The net spin moments per atom of 9 crystals that contain copper, calculated at the PBEsol level with FLEUR MaX-R8.1, are listed in the table. All calculations were carried out on structures previously relaxed with PBE. The values of the mean atomic mass are derived from the composition alone and are not results of the calculations.

| crystal | mean atomic mass (u) | net moment per atom (μB) |
|---|---|---|
| Cr2CuS4 (spinel) | 42 | 0.72 |
| Fe6NiCu (P4/mmm) | 57 | 2.00 |
| MnCu (R-3m) | 59 | 1.35 |
| Co3Ni3Cu2 (R-3m) | 60 | 0.84 |
| CoCu (P3m1) | 61 | 0.80 |
| CoCu (WC type) | 61 | 0.79 |
| CoCu2Ag (P6/mmm) | 73 | 0.44 |
| CoCu2Ag (Pmmm) | 73 | 0.40 |
| Ni2Cu3Ir (P3m1) | 83 | 0.20 |

As a general tendency, crystals whose net spin moment per atom is larger have a lower mean atomic mass. One counterexample is found in Co3Ni3Cu2, whose net spin moment per atom is larger than that of Cr2CuS4 (0.84 μB against 0.72 μB) while its mean atomic mass is higher (60 u against 42 u). Among the crystals listed, Fe6NiCu exhibits the largest net spin moment per atom, at 2.00 μB, while Ni2Cu3Ir exhibits the smallest, at 0.20 μB.